# Crystals that contain aluminium and their Poisson's ratio and longitudinal speed of sound

The table lists the Poisson's ratio and longitudinal speed of sound of 18 crystals that contain aluminium, as calculated with MACE-MPA-0 in MACE. No calculation is involved in the mean atomic mass, which is given by the formula of each crystal.

| crystal | structure | Poisson's ratio | longitudinal speed of sound (km/s) | mean atomic mass (u) |
|---|---|---|---|---|
| AlRu2W | Heusler | 0.37 | 5.9 | 103.24 |
| AlAgRhRu | F-43m | 0.36 | 4.9 | 84.71 |
| Al4CoPt | P4/mmm | 0.31 | 5.9 | 60.32 |
| Nb3AlC2 | P6_3/mmc | 0.27 | 7.5 | 54.95 |
| AlAs | Pa-3 | 0.27 | 5.3 | 50.95 |
| Al9CuAgIr | P4mm | 0.42 | 4.8 | 50.54 |
| TiAl3Co3Mo | R-3m | 0.32 | 6.0 | 50.20 |
| YAlIn2N4 | I-4 | 0.33 | 5.8 | 50.19 |
| Al2TeC | I-42d | 0.28 | 5.7 | 48.39 |
| Al4Co3Ni4 | P3m1 | 0.35 | 6.0 | 47.23 |
| Al3As2P | P3m1 | 0.31 | 6.5 | 43.63 |
| Al2GaBiO6 | R3 | 0.29 | 6.3 | 42.87 |
| YSc2Al2P5 | R3m | 0.28 | 6.8 | 38.77 |
| YSc2AlN4 | P1 | 0.20 | 8.1 | 32.73 |
| GaAlN2 | R-3m | 0.26 | 8.3 | 31.18 |
| Sc2AlGaO6 | Cm | 0.32 | 7.4 | 28.26 |
| MgAl | WC type | 0.33 | 6.0 | 25.64 |
| CaMgAl4O8 | F-43m | 0.33 | 8.6 | 21.45 |

A higher longitudinal speed of sound is in general accompanied by a lower mean atomic mass. The tendency is not followed by Nb3AlC2 and Al4Co3Ni4. Although the longitudinal speed of sound of Nb3AlC2 is higher (7.5 km/s against 6.0 km/s), its mean atomic mass is higher than that of Al4Co3Ni4 (54.95 u against 47.23 u). Among the crystals listed, CaMgAl4O8 has the highest longitudinal speed of sound, at 8.6 km/s, and Al9CuAgIr the lowest, at 4.8 km/s.